Crystals of two elements compared by minimum direct gaps

This entry covers 10 crystals of two elements. Their minimum direct gaps were calculated with HSEsol, using VASP 6.6.1. All calculations start from structures that had been relaxed with r2SCAN. Mean atomic masses are taken from the formulas.

| crystal | structure | minimum direct gap (eV) | mean atomic mass (u) |
|---|---|---|---|
| Si5Sn3 | Cmm2 | 0.247 | 62.1 |
| IrSb3 | Im-3 | 0.651 | 139.4 |
| Ag2Te | Cmcm | 0.924 | 114.4 |
| IrAs2 | P2_1/c | 1.536 | 114.0 |
| CdO | rock salt | 2.065 | 64.2 |
| Cu2S | Pn-3m | 2.623 | 53.1 |
| Ta2O5 | Cmmm | 4.069 | 63.1 |
| BP | zinc blende | 4.331 | 20.9 |
| TiO2 | P3_221 | 5.024 | 26.6 |
| BN | rock salt | 7.242 | 12.4 |

Where the minimum direct gap is larger, the mean atomic mass is mostly lower. IrAs2 has a larger minimum direct gap than Si5Sn3, at 1.536 eV against 0.247 eV. Yet its mean atomic mass is higher, at 114.0 u against 62.1 u. The minimum direct gap ranges from 0.247 eV for Si5Sn3 to 7.242 eV for BN.